We start with a table of 10 sulfur-doped crystals. Its columns show the substitution energy, maximum gap near the Fermi level, distance to the site's neighbours and change in volume per atom, each calculated with VASP at the r2SCAN level.

```
crystal      crystal structure                     defect  substitution energy (eV)  max. gap near the Fermi level (eV)  mean distance to neighbours (Å)  change in volume (%)
Zr2HfTiO8                I-42m  S-doped, cell of 24 atoms                       4.3                                2.84                            2.405                 8.362
Si3Sn3N8                   P-6  S-doped, cell of 28 atoms                       3.4                                1.37                            2.162                 6.507
Ga3AlN4                   P3m1  S-doped, cell of 32 atoms                       3.0                                2.10                            2.280                 4.375
YCuO2                     R-3m  S-doped, cell of 52 atoms                       3.0                                2.94                            2.013                 1.619
ZrCoSb            half-Heusler  S-doped, cell of 24 atoms                       1.2                                1.18                            2.562                −1.917
Ga2PN                       Cm  S-doped, cell of 32 atoms                       0.1                                0.72                            2.389                 0.588
In4SbP3                  P-43m  S-doped, cell of 32 atoms                       0.0                                0.22                            2.678                 0.767
Sn3N4                     P31c  S-doped, cell of 28 atoms                       0.0                                0.41                            2.502                 3.301
CsO                       Immm  S-doped, cell of 32 atoms                       0.0                                2.05                            1.685                 3.776
Mg2BeCd2Te5                R3m  S-doped, cell of 30 atoms                      −0.9                                1.86                            2.505                −2.600
```

The substitution energy ranges from −0.9 eV for S-doped Mg2BeCd2Te5 up to 4.3 eV for S-doped Zr2HfTiO8. As a rule, crystals with a higher substitution energy also have a larger change in volume per atom, though there are exceptions. Compared with S-doped Sn3N4, S-doped ZrCoSb has the higher substitution energy (1.2 eV against 0.0 eV), yet its change in volume per atom of −1.917 % is smaller than the 3.301 % of S-doped Sn3N4. All defects here are neutral. Their energies refer to atoms exchanged with the pure elements.